### Table of change in volume per atom, distance to the site's neighbours and maximum gap near the Fermi level for mercury-doped crystals

We calculated the change in volume per atom, distance to the site's neighbours and maximum gap near the Fermi level of 11 mercury-doped crystals with r2SCAN+rVV10, using the unnamed plane-wave code. The table collects the results.

| crystal | crystal structure | defect | change in volume (%) | mean distance to neighbours (Å) | max. gap near the Fermi level (eV) |
|---|---|---|---|---|---|
| Cu2AgPS4 | I-42m | Hg-doped, cell of 32 atoms | 3.78 | 2.64 | 1.2 |
| GaCuS2 | I-42d | Hg-doped, cell of 32 atoms | 3.71 | 2.59 | 0.9 |
| ScAlGaInO6 | R3 | Hg-doped, cell of 40 atoms | 3.53 | 2.24 | 2.7 |
| Cu3AsS4 | Pmn2_1 | Hg-doped, cell of 32 atoms | 3.38 | 2.55 | 0.5 |
| CaAl2O4 | P2_1/m | Hg-doped, cell of 56 atoms | 3.16 | 2.14 | 3.5 |
| ZnTe | P6_422 | Hg-doped, cell of 24 atoms | 1.70 | 2.83 | 0.8 |
| ZnCu2SiTe4 | I-42m | Hg-doped, cell of 32 atoms | 1.31 | 2.80 | 0.4 |
| Mg2ZnSe2S | Cmc2_1 | Hg-doped, cell of 48 atoms | 1.11 | 2.59 | 2.9 |
| In2Si2O7 | C2/m | Hg-doped, cell of 33 atoms | 1.06 | 2.31 | 2.7 |
| SrAlGaS4 | P4/nbm | Hg-doped, cell of 28 atoms | 0.51 | 2.50 | 2.6 |
| GeBi2Te4 | R-3m | Hg-doped, cell of 28 atoms | -1.21 | 3.34 | 0.9 |

The distance to the site's neighbours ranges from 2.14 Å for Hg-doped CaAl2O4 up to 3.34 Å for Hg-doped GeBi2Te4. Crystals with a larger distance to the site's neighbours mostly have a smaller maximum gap near the Fermi level. Hg-doped Cu3AsS4 and Hg-doped Cu2AgPS4 are one counterexample. The distance to the site's neighbours of Hg-doped Cu2AgPS4 (2.64 Å) is larger than that of Hg-doped Cu3AsS4 (2.55 Å), but the maximum gap near the Fermi level of Hg-doped Cu2AgPS4 (1.2 eV) is larger than that of Hg-doped Cu3AsS4 (0.5 eV). Same distance to the site's neighbours within a small margin, 2.55 Å for Hg-doped Cu3AsS4 and 2.59 Å for Hg-doped Mg2ZnSe2S, but a clear gap in maximum gap near the Fermi level: 0.5 eV and 2.9 eV.